Table of density, lattice parameter b and volume per atom: crystals of space group I2_12_12_1

Calculated values of density, lattice parameter b and volume per atom follow for 9 crystals of space group I2_12_12_1. Method: PET-MAD-S 1.6+D3(BJ). Program: UPET. The column of mean atomic mass needs no calculation, only the formula.

```
crystal   density (g/cm³)  mean atomic mass (u)  b (Å)  volume per atom (Å³)
ZnSiAsP             4.169                  49.8   5.48                  19.9
AlAgTeSe            5.242                  85.4   6.27                  27.0
ZnSnAsP             5.112                  72.5   5.73                  23.5
AlGaAsP             3.951                  50.7   5.54                  21.3
InAgTeSe            5.888                 107.3   6.38                  30.3
InAgSeS             5.407                  83.4   6.14                  25.6
InAgTeS             5.621                  95.6   6.30                  28.2
TiSeS               3.349                  53.0   5.55                  26.3
In4AsP3             5.008                  78.4   5.92                  26.0
```

On the whole, the volume per atom is larger where the mean atomic mass is higher. Not every pair follows the tendency. InAgSeS has a higher mean atomic mass than TiSeS (83.4 u and 53.0 u), but its volume per atom is smaller (25.6 Å³ and 26.3 Å³). The 4 crystals that contain phosphorus have a mean volume per atom of 22.7 Å³. The others average 27.5 Å³. InAgTeSe has the largest volume per atom in the table, at 30.3 Å³, and ZnSiAsP the smallest, at 19.9 Å³.